For 7 crystals of space group I-42d, the maximum zone-centre phonon frequency without LO shift and volume per atom were computed at the rev-vdW-DF2 level with CP2K. The values are given in the table.

```
crystal  max. phonon at Γ, no LO shift (cm⁻¹)  volume per atom (Å³)
InAuTe2                                 159.1                 34.50
GaAuTe2                                 179.6                 31.24
AlAuTe2                                 299.7                 30.77
GePbP2                                  351.9                 24.55
GeSnP2                                  335.9                 23.54
CdGeP2                                  358.8                 23.24
GaAuS2                                  333.1                 21.60
```

Across the table, the volume per atom mostly decreased where the maximum zone-centre phonon frequency without LO shift increased. Against this tendency, the maximum zone-centre phonon frequency without LO shift of GePbP2 (351.9 cm⁻¹) exceeded that of GaAuS2 (333.1 cm⁻¹), while the volume per atom of GePbP2, at 24.55 Å³, was larger than that of GaAuS2, at 21.60 Å³. Among these crystals, the volume per atom was largest for InAuTe2, with 34.50 Å³, and smallest for GaAuS2, with 21.60 Å³.